Band gaps of crystals that contain oxygen

Using VASP at the SCAN level, we obtained the band gaps of 18 crystals that contain oxygen, as listed below. The crystal structures used here had previously been relaxed with PBEsol. The column of mean atomic masses follows from the composition alone and required no calculation.

| crystal | structure | band gap (eV) | mean atomic mass (u) |
|---|---|---|---|
| Si2GeSnO8 | Pmmm | 2.954 | 31.3 |
| Ca2Nb2O7 | Cmc2_1 | 3.399 | 34.4 |
| NiO | R-3m | 2.596 | 37.3 |
| Zn2SiSnO6 | R3 | 2.924 | 37.4 |
| SrLi2TaNbO7 | Cmmm | 2.281 | 40.6 |
| Sr2TiO4 | I4/mmm | 2.420 | 41.0 |
| MoTe2O9 | P-3m1 | 0.806 | 41.3 |
| Sr3Ti2SnO9 | P4/mmm | 2.278 | 41.4 |
| NbSO | Pmn2_1 | 0.000 | 47.0 |
| LaVO3 | cubic perovskite | 0.000 | 47.6 |
| La2Ti2SO5 | P4/mmm | 0.000 | 48.6 |
| Ba2Nb2O7 | Cmc2_1 | 3.046 | 52.0 |
| ScNbPb2O6 | Fm-3m | 2.934 | 64.8 |
| Ca3PbO | Pm-3m | 0.000 | 68.7 |
| LuTaO4 | Pc | 3.994 | 70.0 |
| Ba2BiSbO6 | R-3 | 2.178 | 70.1 |
| AlGaHg2O4 | P-3m1 | 0.000 | 70.2 |
| LaLuO3 | R-3c | 4.473 | 72.4 |

For LuTaO4 and AlGaHg2O4, the mean atomic mass is nearly identical (70.0 u, 70.2 u), while the band gap differs clearly (3.994 eV, 0.000 eV). Within this set, the band gap shows no evident dependence on the mean atomic mass.